This data set lists the basal-plane Drude plasma energy, density, phonon-limited resistivity at 300 K and c-axis product of resistivity and mean free path of 20 crystals of two elements, all calculated with PBEsol in the unnamed plane-wave code.

\begin{tabular}{lrrrrr}
\hline
crystal & structure & basal-plane Drude plasma energy (eV) & density (g/cm³) & resistivity from phonons at 300 K (μΩ cm) & c-axis product of resistivity and mean free path (×10⁻¹⁶ Ω m²) \\
\hline
NbP & WC type & 1.999 & 6.6 & 24.8 & 30.5 \\
Sc2C & R-3m & 2.746 & 3.3 & 39.3 & 85.4 \\
WGe & WC type & 3.011 & 13.6 & 13.1 & 14.4 \\
OsO2 & rutile & 3.465 & 11.7 & 30.3 & 16.0 \\
ZrTi & P-3m1 & 3.494 & 5.9 & 88.6 & 20.5 \\
ScAu2 & I4/mmm & 4.784 & 13.6 & 9.6 & 16.9 \\
AlRu & WC type & 5.198 & 7.7 & 6.1 & 4.7 \\
LaSi2 & I4\_1/amd & 5.285 & 5.1 & 20.5 & 11.7 \\
SrGa4 & I4/mmm & 5.372 & 5.9 & 18.3 & 45.3 \\
WP & NiAs type & 5.410 & 12.5 & 17.0 & 7.0 \\
AlRh & NiAs type & 5.940 & 7.8 & 9.0 & 5.7 \\
TaAl3 & P4/mmm & 6.119 & 6.6 & 12.9 & 17.6 \\
CuRh & P-3m1 & 6.443 & 10.9 & 10.3 & 7.9 \\
AgPt5 & P4/mmm & 6.686 & 19.6 & 14.3 & 11.2 \\
Rh3Mo & P-6m2 & 6.895 & 12.1 & 15.1 & 11.7 \\
PdPt3 & I4/mmm & 7.237 & 19.3 & 11.0 & 4.8 \\
Au3Pt & P-6m2 & 7.490 & 19.8 & 4.3 & 12.1 \\
CdAg2 & R-3m & 7.897 & 10.3 & 3.8 & 9.6 \\
ZnCu & NiAs type & 8.939 & 8.7 & 3.7 & 7.6 \\
Al3Cu & I4/mmm & 10.629 & 4.1 & 4.8 & 6.7 \\
\hline
\end{tabular}

The phonon-limited resistivity at 300 K is highest for ZrTi, with 88.6 μΩ cm, and lowest for ZnCu, with 3.7 μΩ cm. As a rule, though not without exceptions, the crystals whose basal-plane Drude plasma energy is higher are those whose phonon-limited resistivity at 300 K is lower. Set against AlRu, Rh3Mo breaks the pattern: with 6.895 eV its basal-plane Drude plasma energy is higher than the 5.198 eV of AlRu, but with 15.1 μΩ cm its phonon-limited resistivity at 300 K is higher than the 6.1 μΩ cm of AlRu.